### Table of band gap and effective electron mass: crystals that contain magnesium

Below are 16 crystals that contain magnesium. Their band gap and effective electron mass come from GLLB-SC calculations run in GPAW. Before these calculations, the structures had been relaxed with PBEsol.

```
crystal       structure  band gap (eV)  electron mass (mₑ)
Mg3ZnF8            Immm          9.719               0.695
Ca2MgC3N6          C2/m          6.609               0.634
MgZnCd2F8          Immm          6.755               0.558
Mg3H3N            Pm-3m          6.081               0.493
CaMgO2             R-3m          8.010               0.431
SrMgSe2            R-3m          4.266               0.419
Mg6P3Br2Cl          R32          3.047               0.345
Mg6SeS5            P31m          6.027               0.296
Mg6TeSeS4            R3          5.138               0.287
Mg3CdSeS3          Pmm2          3.906               0.284
Mg4Te3Se             Cm          4.099               0.266
Mg3CdTe2SeS        Pmm2          3.089               0.244
Mg5HgTe5S            Cm          2.614               0.223
MgGa2GeN4           I-4          3.454               0.216
Mg3ZnSi4As8          P1          1.973               0.188
MgZnCd2Te2S2         P1          2.461               0.167
```

The effective electron mass is largest for Mg3ZnF8 (0.695 mₑ) and smallest for MgZnCd2Te2S2 (0.167 mₑ). As a tendency, the crystals with the larger band gaps are also those with the larger effective electron masses, with some exceptions. This does not hold for Mg4Te3Se against Mg6P3Br2Cl. With 4.099 eV its band gap is larger than the 3.047 eV of Mg6P3Br2Cl, but its effective electron mass is smaller: 0.266 mₑ compared with 0.345 mₑ. The mean effective electron mass is 0.237 mₑ for the 5 crystals that contain tellurium and 0.414 mₑ for those that do not.